### Band gap and lattice parameter a of crystals of space group Cmmm that contain nitrogen

The table lists band gap and lattice parameter a for 9 crystals of space group Cmmm that contain nitrogen, calculated with LDA in Quantum ESPRESSO.

```
crystal    band gap (eV)   a (Å)
ZrTi3N4            0.000  6.0378
Nb8C5N             0.000  6.2020
ScAlGa2N4          0.388  5.9615
Sc3InN4            0.644  6.2875
ScAlIn2N4          1.170  6.2689
HfTi3N4            0.000  6.0016
ScAlN2             2.421  7.5673
Al3InN4            3.159  5.9328
Y2ScAlN4           0.249  6.4542
```

The largest lattice parameter a in the table belongs to ScAlN2 (7.5673 Å), the smallest to Al3InN4 (5.9328 Å). Sorting the crystals by lattice parameter a does not bring any clear order into their band gaps. With lattice parameters a of 5.9615 Å and 5.9328 Å, ScAlGa2N4 and Al3InN4 are almost alike in this respect, but the band gap is 0.388 eV for ScAlGa2N4 and 3.159 eV for Al3InN4.

It should be kept in mind that these calculations say nothing about whether each crystal can actually be made. Some of them are known only on paper.